Calculated band gap, electron affinity and ionisation energy for films with (110) faces

The table lists the band gap, electron affinity and ionisation energy of 14 films with (110) faces, calculated with HSEsol in VASP 6.6.1. Before the calculations, each structure was relaxed using PBEsol.

| crystal | crystal structure | film | band gap (eV) | electron affinity (eV) | ionisation energy (eV) |
|---|---|---|---|---|---|
| AlSb(110) | zinc blende | 6.5 Å | 0.27 | 5.03 | 5.3 |
| ScInN2(110) | – | 9 Å, Sc at the surface | 0.85 | 3.44 | 4.3 |
| InTe(110) | C2/m | 8.3 Å | 0.87 | 4.73 | 5.6 |
| TlCuSe2(110) | I-42d | 4.1 Å | 0.90 | 4.53 | 5.4 |
| GaB2As3(110) | Cmc2_1 | 16.1 Å | 1.37 | 3.79 | 5.2 |
| Pb2SeS(110) | P4/mmm | 12.0 Å | 1.38 | 3.39 | 4.8 |
| InP(110) | zinc blende | 10.4 Å | 1.59 | 4.05 | 5.6 |
| PbS(110) | rock salt | 8.3 Å | 1.90 | 3.20 | 5.1 |
| PbSe(110) | rock salt | 4.3 Å | 2.13 | 3.12 | 5.3 |
| SiGe(110) | zinc blende | 5.9 Å, H-capped | 2.15 | 3.01 | 5.2 |
| SrTe(110) | rock salt | 9.4 Å | 2.40 | 2.38 | 4.8 |
| BaTe(110) | rock salt | 4.9 Å | 3.05 | 1.90 | 5.0 |
| NaCl(110) | rock salt | 9.9 Å | 5.58 | 1.63 | 7.2 |
| CaCl2(110) | fluorite | 4.7 Å | 5.96 | 1.60 | 7.6 |

Compared pair by pair, the crystal whose electron affinity is larger usually has the smaller band gap. TlCuSe2(110) and ScInN2(110) run counter to this tendency. The electron affinity of TlCuSe2(110) (4.53 eV) exceeds that of ScInN2(110) (3.44 eV), whereas the band gap of TlCuSe2(110) (0.90 eV) is larger than that of ScInN2(110) (0.85 eV). The band gap is largest for CaCl2(110), at 5.96 eV, and smallest for AlSb(110), at 0.27 eV.